## Crystals that contain molybdenum, calculated minimum direct gaps

The table lists minimum direct gaps for 7 crystals that contain molybdenum, calculated with G0W0@PBEsol in VASP 6.6.1. Structural relaxation used a different method, PBE+D3(BJ). Unlike the other columns, mean atomic mass is taken from the formula rather than calculated.

| crystal | minimum direct gap (eV) | mean atomic mass (u) |
|---|---|---|
| Mo2Te3Se (P3m1) | 1.21 | 109 |
| MoTeSe (P-6m2) | 1.03 | 101 |
| WMoSe4 (Pmma) | 1.31 | 99 |
| MoTeS (Cm) | 1.25 | 85 |
| MoSe2 (P6_3/mmc) | 1.82 | 85 |
| WMoSe2S2 (Cm) | 1.75 | 84 |
| WMoS4 (Pm) | 1.98 | 68 |

Crystals with a higher mean atomic mass mostly have a smaller minimum direct gap. Compare Mo2Te3Se with MoTeSe. With 109 u, Mo2Te3Se has the higher mean atomic mass (against 101 u), yet its minimum direct gap of 1.21 eV is larger than the 1.03 eV of MoTeSe. The largest minimum direct gap belongs to WMoS4 (1.98 eV), the smallest to MoTeSe (1.03 eV). MoTeS and WMoSe2S2 have nearly the same mean atomic mass (85 u and 84 u) but clearly different minimum direct gaps (1.25 eV and 1.75 eV).